Densities of states near the Fermi level, computed for crystals of space group C2/m

The following table gives densities of states near the Fermi level for 11 crystals of space group C2/m, as calculated by SIESTA at the PBEsol level. Crystal structures were relaxed with r2SCAN before these calculations. Mean atomic masses are obtained from the formulas and are independent of the calculations.

```
crystal      DOS within 0.2 eV of the Fermi level (states/eV per atom)  mean atomic mass (u)
Au3BiTe4                                                          0.33                   164
TiW3                                                              0.70                   150
CdHg4Te3Se2                                                       0.42                   146
WMo                                                               0.52                   140
Ag3BiTe4                                                          0.38                   130
Cu3BiTe4                                                          0.41                   114
Hf3Ta2N5                                                          0.29                    97
Ta2Nb3P5                                                          0.63                    80
Ta2Nb3C5                                                          0.34                    70
ZrHfCo4Si4                                                        0.54                    62
Al2Cu                                                             0.28                    39
```

Density of states near the Fermi level ranges from 0.28 states/eV per atom for Al2Cu to 0.70 states/eV per atom for TiW3. Across the listed crystals, mean atomic mass and density of states near the Fermi level vary without a clear connection. For Cu3BiTe4 0.41 states/eV per atom, Ag3BiTe4 0.38 states/eV per atom, Au3BiTe4 0.33 states/eV per atom, where only one element changes down its group, each step lowers density of states near the Fermi level.